Crystals of the CdI2 type: band gap, lattice parameter a and elastic constant C13

The table lists the band gap, lattice parameter a and elastic constant C13 of 14 crystals of the CdI2 type, all calculated with rVV10 in the unnamed code.

| crystal | band gap (eV) | a (Å) | C13 (GPa) |
|---|---|---|---|
| PtSe2 | 0.0 | 3.83 | 34.6 |
| GeSe2 | 0.0 | 3.71 | 31.3 |
| PtS2 | 0.3 | 3.63 | 30.2 |
| NiO2 | 0.7 | 2.84 | 25.5 |
| TaSe2 | 0.0 | 3.53 | 16.7 |
| ZrTe2 | 0.0 | 4.02 | 14.8 |
| VCl2 | 1.2 | 3.66 | 14.7 |
| GeCl2 | 2.3 | 3.94 | 13.5 |
| CoCl2 | 0.5 | 3.56 | 13.2 |
| MnCl2 | 1.5 | 3.71 | 12.5 |
| SiSe2 | 0.3 | 3.55 | 12.2 |
| HfSe2 | 0.4 | 3.79 | 11.2 |
| SiS2 | 1.3 | 3.33 | 9.8 |
| SiO2 | 5.6 | 2.71 | 8.9 |

Sorting the table by band gap shows the elastic constant C13 decreasing for the most part. An exception is VCl2: its band gap is larger than that of SiSe2 (1.2 eV against 0.3 eV), yet its elastic constant C13 is higher (14.7 GPa against 12.2 GPa). The same holds for GeCl2 relative to HfSe2. Its band gap is larger (2.3 eV against 0.4 eV), while its elastic constant C13 is higher (13.5 GPa against 11.2 GPa). Replacing one element by the next member down its group raises the elastic constant C13 each time (SiO2 8.9 GPa, SiS2 9.8 GPa, SiSe2 12.2 GPa).